Computed Poisson's ratio and minimum optical phonon frequency of crystals of space group R-3m that contain oxygen

Here we turn to 9 crystals of space group R-3m that contain oxygen. Their Poisson's ratio and minimum optical phonon frequency, as listed in the table, come from calculations with rigid-ion Morse performed in LAMMPS. Only the mean atomic mass is independent of the calculations. It is obtained from the formula of each crystal.

\begin{tabular}{lrrr}
\hline
crystal & Poisson's ratio & mean atomic mass (u) & min. optical phonon at Γ (cm⁻¹) \\
\hline
Mg3ZnSn2O8 & 0.353 & 36.0 & 137 \\
LiScO2 & 0.316 & 21.0 & -98 \\
LiAlO2 & 0.261 & 16.5 & 298 \\
Zr4GeO10 & 0.299 & 39.8 & -165 \\
Mg3ZnGe2O8 & 0.286 & 29.4 & 166 \\
MgCoO2 & 0.252 & 28.8 & 186 \\
Ca4ZnO5 & 0.311 & 30.6 & 45 \\
SrCaO2 & 0.269 & 39.9 & 162 \\
Mg3ZnSi2O8 & 0.271 & 23.0 & 170 \\
\hline
\end{tabular}

The highest Poisson's ratio in the table, 0.353, belongs to Mg3ZnSn2O8, whereas MgCoO2 has the lowest, 0.252. The table shows a general tendency for the Poisson's ratio to decrease with increasing minimum optical phonon frequency, even if individual crystals depart from it.

A comparison of Mg3ZnSn2O8 with Zr4GeO10 runs the other way. With 137 cm⁻¹ against -165 cm⁻¹, the minimum optical phonon frequency of Mg3ZnSn2O8 is higher, while its Poisson's ratio, 0.353 against 0.299, is higher. A clear trend appears in Mg3ZnSi2O8 0.271, Mg3ZnGe2O8 0.286, Mg3ZnSn2O8 0.353: with each step down the group, the Poisson's ratio increases.

Negative values in this table are the conventional way of reporting imaginary phonon frequencies. Wherever one appears, the structure in this form is not stable.